We calculated the effective hole mass, volume per atom, effective electron mass and band gap of 14 crystals that contain bismuth. The method was PBEsol. The program was ABINIT 10.8.3. The results are collected in the table below.

```
crystal,structure,hole mass (mₑ),volume per atom (Å³),electron mass (mₑ),band gap (eV)
CaMg2Bi2,P-3m1,0.09,29.5,0.039,0.5
Ba2Mg4Bi3As,Cm,0.13,31.7,0.060,0.5
BaMg2BiAs,C2/m,0.16,29.8,0.341,0.6
BiF3,ReO3 type,0.27,23.1,0.432,3.0
Ca3BiCl3,Pm-3m,0.31,29.9,0.422,1.7
Ba2NbBiO6,I4/m,0.40,15.5,0.560,2.2
Sr2NbBiO6,I4/m,0.43,14.6,0.567,2.1
NbBiO4,I4_1/amd,0.64,15.6,0.483,2.7
TiCoBi,half-Heusler,0.66,17.6,2.077,0.9
TiPbBi2O6,R3,1.02,14.9,0.902,2.0
Cs3BiSbBr9,P3m1,1.05,37.6,0.363,2.1
Y3BiSeSO4,Amm2,1.33,17.0,0.983,2.0
NaTiSnBiO6,R3,1.49,12.2,0.708,2.3
Ba2BiSbCl2O4,Amm2,3.17,21.0,0.751,3.0
```

Let us start with the volume per atom. Cs3BiSbBr9 has the largest volume per atom in the table, at 37.6 Å³. NaTiSnBiO6 has the smallest, at 12.2 Å³. There is a tendency in the table. Crystals with a larger volume per atom generally show a smaller effective electron mass. It holds for most crystals, but not necessarily for all.

The trend has exceptions, and TiCoBi and Sr2NbBiO6 are one example. TiCoBi has a larger volume per atom than Sr2NbBiO6 (17.6 Å³ versus 14.6 Å³). Still, the effective electron mass of TiCoBi is larger (2.077 mₑ versus 0.567 mₑ). Likewise, Cs3BiSbBr9 and CaMg2Bi2 do not fit the tendency. The volume per atom of Cs3BiSbBr9, 37.6 Å³, is larger than the 29.5 Å³ of CaMg2Bi2. Even so, Cs3BiSbBr9 has the larger effective electron mass. Its value is 0.363 mₑ, while CaMg2Bi2 has 0.039 mₑ. Take the 7 crystals that contain oxygen. Their volume per atom averages 15.8 Å³. The other crystals average 28.5 Å³.

A calculation does not prove that a crystal can be made. Some of these crystals exist only on paper.